**Calculated mean nearest-neighbour distance, work function and density of states near the Fermi level for films that contain copper**

Each row is one of 11 films that contain copper. The columns give the mean nearest-neighbour distance, work function and density of states near the Fermi level. These are calculated values, obtained with LDA in CP2K 2026.2.

```
crystal         crystal structure                     film  mean nearest-neighbour distance (Å)  work function (eV)  DOS within 0.2 eV of the Fermi level (states/eV per atom)
CuSe2(100)                   Pnnm                    5.0 Å                                 2.36               5.147                                                      0.573
Ni3CuSiSn(001)                  –  13 Å, Si at the surface                                 2.37               4.557                                                      0.537
Ti5Cu2Si3(010)                  –   9 Å, Cu at the surface                                 2.43               4.172                                                      0.888
ZrCuSiAs(100)              P4/nmm                    3.6 Å                                 2.43               4.954                                                      0.693
Ni3CuSn2(001)                   –  13 Å, Sn at the surface                                 2.46               4.603                                                      0.701
InNi3CuSn(001)                  –  13 Å, In at the surface                                 2.46               4.423                                                      0.647
TiAl2Cu(100)               Pmn2_1                    4.1 Å                                 2.48               4.481                                                      0.863
AlCu(11-20)                  R-3m                    8.2 Å                                 2.50               4.608                                                      0.435
NiCuSb2(10-10)              P-3m1                    3.5 Å                                 2.51               4.942                                                      0.507
TiCu(001)                  P4/nmm                    5.8 Å                                 2.53               3.971                                                      2.201
YCu(110)                        –    7 Å, Y at the surface                                 2.83               3.442                                                      0.883
```

Sorting by work function roughly reverses the order by density of states near the Fermi level. Crystals with a larger work function mostly have a lower density of states near the Fermi level. CuSe2(100) is an exception. Its work function is larger than that of AlCu(11-20) (5.147 eV against 4.608 eV). Yet its density of states near the Fermi level is higher: 0.573 states/eV per atom against 0.435 states/eV per atom. The highest density of states near the Fermi level belongs to TiCu(001) (2.201 states/eV per atom). The lowest density of states near the Fermi level belongs to AlCu(11-20) (0.435 states/eV per atom).